The following table covers 8 crystals of space group R3m. It shows their calculated band gaps, obtained with LAK in VASP. Before these calculations, each structure had been relaxed with PBEsol. Unlike the other columns, the mean atomic mass was not computed. It is simply read off from the formula.

| crystal | mean atomic mass (u) | band gap (eV) |
|---|---|---|
| Al2Co2Cu | 47.1 | 0.00 |
| AlInP2 | 50.9 | 2.06 |
| MgZnCd3Te5 | 106.5 | 1.61 |
| HfNbC | 94.5 | 0.00 |
| InBSb2 | 92.3 | 0.00 |
| Ga4InP5 | 54.9 | 1.95 |
| B4Sb2PN | 41.5 | 0.00 |
| VInC2 | 47.4 | 0.78 |

The mean atomic mass and the band gap show no clear relation in this table. It helps to look at a subset. Among the crystals, 3 contain phosphorus. Their mean band gap is 1.34 eV, against 0.48 eV for the remaining ones.